The table lists the formation energy and density of states near the Fermi level of 10 crystals of space group Cm that contain phosphorus. All values were calculated with PBEsol in VASP. Some of these crystals exist only on paper. The calculations do not tell which of them can be made.

| crystal | formation energy (eV/atom) | DOS within 0.2 eV of the Fermi level (states/eV per atom) |
|---|---|---|
| TaReWP3 | −0.569 | 0.395 |
| NbWAsP3 | −0.543 | 0.401 |
| TaNbWP3 | −0.877 | 0.356 |
| Ta3Nb2P5 | −1.046 | 0.162 |
| AlBPN | −0.407 | 0.129 |
| Ta2Mo2AsP3 | −0.747 | 0.317 |
| CdGe2SnP4 | 0.193 | 0.374 |
| Bi2Sb2P3Cl3 | −0.064 | 0.285 |
| Al3SbPN | −0.486 | 0.178 |
| Al2Ga2PN3 | −0.691 | 0.034 |

Of all entries, CdGe2SnP4 shows the highest formation energy (0.193 eV/atom). The lowest formation energy belongs to Ta3Nb2P5 (−1.046 eV/atom). The density of states near the Fermi level and the formation energy show no clear relation in this table. The mean formation energy is −0.810 eV/atom for the 4 crystals that contain tantalum. It is −0.333 eV/atom for the remaining ones.